## Films that contain silicon: calculated work function, surface energy and mean nearest-neighbour distance

For 12 films that contain silicon, the work function, surface energy and mean nearest-neighbour distance were calculated with PBEsol using the unnamed code, and the results are collected in the table below.

```
crystal          crystal structure    film  work function (eV)  surface energy (J/m²)  mean nearest-neighbour distance (Å)
Ni2SiGe(010)                Pmc2_1  16.9 Å                 4.5                    2.3                               2.2818
Nb2VSi6(001)                  C222   6.5 Å                 4.0                    2.4                               2.5272
CoNiSiGe(001)               P2_1/m   5.9 Å                 4.4                    1.9                               2.2561
NiRuSi4(101)                P4/mmm   6.4 Å                 5.1                    1.3                               2.3070
ThCu2Si2(100)               P4/nmm   4.1 Å                 4.2                    1.6                               2.4484
Si2C(001)                    Fd-3m   4.0 Å                 4.2                    0.9                               1.9761
Co3Si(0001)               P6_3/mmc   7.8 Å                 5.0                    2.6                               2.3802
HfTiMo2Si4(100)               C2/m  18.8 Å                 4.0                    2.5                               2.4846
HfPtSi(110)                   Pnma   5.0 Å                 4.4                    2.2                               2.4854
BaSi2(11-20)                P6/mmm  16.4 Å                 3.1                    0.5                               2.7125
ThSi2(110)                I4_1/amd   7.2 Å                 3.8                    1.1                               2.6062
ZrSi(001)                     Pnma   7.9 Å                 4.0                    2.5                               2.5505
```

In terms of work function, the extremes are NiRuSi4(101) (5.1 eV) and BaSi2(11-20) (3.1 eV). As a rule, though not in every case, the mean nearest-neighbour distance is smaller where the work function is larger. For Co3Si(0001) and Si2C(001) the pattern is reversed: Co3Si(0001) has the larger work function (5.0 eV vs 4.2 eV) but the larger mean nearest-neighbour distance (2.3802 Å vs 1.9761 Å). The 3 crystals that contain nickel have a mean work function of 4.7 eV, compared with 4.1 eV for the rest.